The volume per atom and formation energy of 17 crystals that contain silicon were computed at the LDA level with SIESTA. The table below gives the results. Unlike the other columns, the mean atomic mass came from the formula rather than from the calculations.

```
crystal,structure,mean atomic mass (u),volume per atom (Å³),formation energy (eV/atom)
Si3Ge2C3,Fmm2,33.2,13.072,0.309
ZrSi4Sn3S2O14,Pm,35.3,12.337,-2.310
Co2NiRuSi8,P4/mmm,41.9,13.003,-0.495
TiNbSi4,F222,42.2,13.861,-0.681
SiSnC2,Pmm2,42.7,14.653,0.737
Co2Ni2PtSi10,R3m,47.4,13.123,-0.530
MoSi2,P6_222,50.7,13.057,-0.562
Ni2PdPtSi4,Pm,66.4,13.024,-0.631
MgSiSb2,Pna2_1,74.0,29.564,-0.010
VIrSi2,Pmc2_1,74.8,13.019,-0.432
HfSiS,P4/nmm,79.5,15.793,-1.444
Pd2Pt2Si3Ge,Pm,95.0,14.890,-0.627
HfSiSe,P4/nmm,95.2,17.272,-1.134
Ta6WSi7,C2/m,104.7,15.406,-0.153
OsSi,NiAs type,109.2,14.271,-0.017
PtSi,Pnma,111.6,14.736,-0.712
AgAuHgSiTe4,I-4,130.5,29.527,0.087
```

Where the volume per atom was larger, the mean atomic mass was usually higher too. MgSiSb2 and OsSi went against this tendency. MgSiSb2 had the larger volume per atom (29.564 Å³ against 14.271 Å³), yet its mean atomic mass (74.0 u) was lower than that of OsSi (109.2 u). MgSiSb2 and AgAuHgSiTe4 had nearly the same volume per atom (29.564 Å³ and 29.527 Å³) but clearly different mean atomic masses (74.0 u and 130.5 u).

Volumes from LDA tend to be somewhat smaller than measured ones, which makes the computed densities slightly high.